# Computed values for hafnium-doped crystals: maximum atomic spin moment and density of states near the Fermi level

Below, 9 hafnium-doped crystals are compared by their maximum atomic spin moment and density of states near the Fermi level, each calculated with PBEsol as implemented in VASP.

```json
[
  {"crystal": "VS2", "crystal structure": "–", "defect": "Hf-doped, sheet, cell of 36 atoms", "max. spin moment of an atom (μB)": 0.5, "DOS within 0.4 eV of the Fermi level (states/eV per atom)": 0.55},
  {"crystal": "MnB2", "crystal structure": "P6/mmm", "defect": "Hf-doped, cell of 24 atoms", "max. spin moment of an atom (μB)": 2.2, "DOS within 0.4 eV of the Fermi level (states/eV per atom)": 0.34},
  {"crystal": "FeNi3", "crystal structure": "Cu3Au type", "defect": "Hf-doped, cell of 32 atoms", "max. spin moment of an atom (μB)": 2.8, "DOS within 0.4 eV of the Fermi level (states/eV per atom)": 0.93},
  {"crystal": "YNi5", "crystal structure": "P6/mmm", "defect": "Hf-doped, cell of 36 atoms", "max. spin moment of an atom (μB)": 0.3, "DOS within 0.4 eV of the Fermi level (states/eV per atom)": 1.19},
  {"crystal": "ScCo2Sn", "crystal structure": "Heusler", "defect": "Hf-doped, cell of 32 atoms", "max. spin moment of an atom (μB)": 0.7, "DOS within 0.4 eV of the Fermi level (states/eV per atom)": 0.53},
  {"crystal": "CaTaFe4", "crystal structure": "F-43m", "defect": "Hf-doped, cell of 24 atoms", "max. spin moment of an atom (μB)": 1.7, "DOS within 0.4 eV of the Fermi level (states/eV per atom)": 0.83},
  {"crystal": "ThCr2Si2", "crystal structure": "I4/mmm", "defect": "Hf-doped, cell of 25 atoms", "max. spin moment of an atom (μB)": 2.0, "DOS within 0.4 eV of the Fermi level (states/eV per atom)": 0.81},
  {"crystal": "ScMnAsO", "crystal structure": "P4/nmm", "defect": "Hf-doped, cell of 32 atoms", "max. spin moment of an atom (μB)": 1.7, "DOS within 0.4 eV of the Fermi level (states/eV per atom)": 0.36},
  {"crystal": "ZrTiF6", "crystal structure": "Fm-3m", "defect": "Hf-doped, cell of 32 atoms", "max. spin moment of an atom (μB)": 1.4, "DOS within 0.4 eV of the Fermi level (states/eV per atom)": 0.46}
]
```

For these crystals, the maximum atomic spin moment and the density of states near the Fermi level appear to vary independently of each other. At one end of the range sits Hf-doped YNi5, with a density of states near the Fermi level of 1.19 states/eV per atom. At the other end is Hf-doped MnB2, with 0.34 states/eV per atom.